**Elastic constants C44 for crystals of four elements**

For 12 crystals of four elements we ran PET-OMat-S calculations in UPET 0.3.1. The table shows the resulting elastic constants C44. We list the mean atomic mass for reference. It is obtained from the formula alone.

```
crystal     structure  mean atomic mass (u)  C44 (GPa)
MnAl2RePb2      P-4m2                   118      45.83
HfCoNiRu        F-43m                    99      77.57
SrTiNi2Sb2        R3m                    83      38.64
Zn6Te3Se2S       P3m1                    80      20.56
Zr6SiSnB          P-6                    78      72.32
Ba2TaRuO6      P4/mmm                    65      80.94
Y2MoGeS8        I-4m2                    50      22.34
ScAl2InN4       P-42m                    34      91.37
YAl2GaN4        P-42m                    34      67.15
Al5Ga5C6N2       P3m1                    32      90.13
Cr2AlGaO6          R3                    30     114.44
Ca2TiCrO6      P4/mmm                    28      92.45
```

On the whole, a higher elastic constant C44 goes with a lower mean atomic mass in this table. Expect some exceptions. An example that breaks the pattern: HfCoNiRu (elastic constant C44 77.57 GPa, mean atomic mass 99 u) and Y2MoGeS8 (elastic constant C44 22.34 GPa, mean atomic mass 50 u). Although the elastic constant C44 of HfCoNiRu is higher, its mean atomic mass is higher. The mean elastic constant C44 is 95.94 GPa for the 3 crystals that contain oxygen and 58.43 GPa for all others. The elastic constant C44 ranges from 20.56 GPa for Zn6Te3Se2S up to 114.44 GPa for Cr2AlGaO6.